Below are the maximum zone-centre phonon frequency without LO shift, volume per atom, density and Young's modulus for 15 crystals that contain copper. I computed every value with MACE-MPA-0 in MACE.

```
crystal,structure,"max. phonon at Γ, no LO shift (cm⁻¹)",volume per atom (Å³),density (g/cm³),Young's modulus (GPa)
InCu3S3,R-3,265,18.1,5.3,62.2
NiCuAg4Sn2,Pm,167,17.5,9.4,60.5
Ba2LaInCu2O7,Pmm2,503,15.4,6.4,114.2
NiCuPtMo9,P4mm,218,14.9,11.0,163.3
Zn4Cu,C2/m,182,14.0,7.7,86.4
Al4NiCu,C2/m,379,13.9,4.6,85.5
CoCuPt2,P2/m,227,13.9,15.3,217.1
ZnCu2SnO4,P-3m1,658,13.7,5.7,84.0
ZrVCu6,Pmm2,225,13.6,8.0,120.8
NiCu3Ir2,P-3m1,231,12.9,13.6,216.9
Al4Ni5Cu,P4/mmm,339,11.9,6.5,165.5
LiGaNi3Cu3,Amm2,416,11.7,7.9,122.3
CoNiCu2,Pmmm,249,11.5,8.8,178.9
Co3NiCu4,P4/mmm,249,11.5,8.9,176.9
BeCu3O4,Cm,634,10.2,5.4,96.8
```

I get the lowest maximum zone-centre phonon frequency without LO shift for NiCuAg4Sn2 (167 cm⁻¹) and the highest maximum zone-centre phonon frequency without LO shift for ZnCu2SnO4 (658 cm⁻¹). Crystals with a higher density mostly have a lower maximum zone-centre phonon frequency without LO shift, though not in every case. Compare NiCu3Ir2 and Zn4Cu. The density of NiCu3Ir2 is higher (13.6 g/cm³ against 7.7 g/cm³), and still its maximum zone-centre phonon frequency without LO shift is higher (231 cm⁻¹ against 182 cm⁻¹). Ba2LaInCu2O7 and InCu3S3 likewise do not fit. I get a higher density for Ba2LaInCu2O7 (6.4 g/cm³) than for InCu3S3 (5.3 g/cm³), and still the maximum zone-centre phonon frequency without LO shift of Ba2LaInCu2O7 (503 cm⁻¹) is higher than that of InCu3S3 (265 cm⁻¹).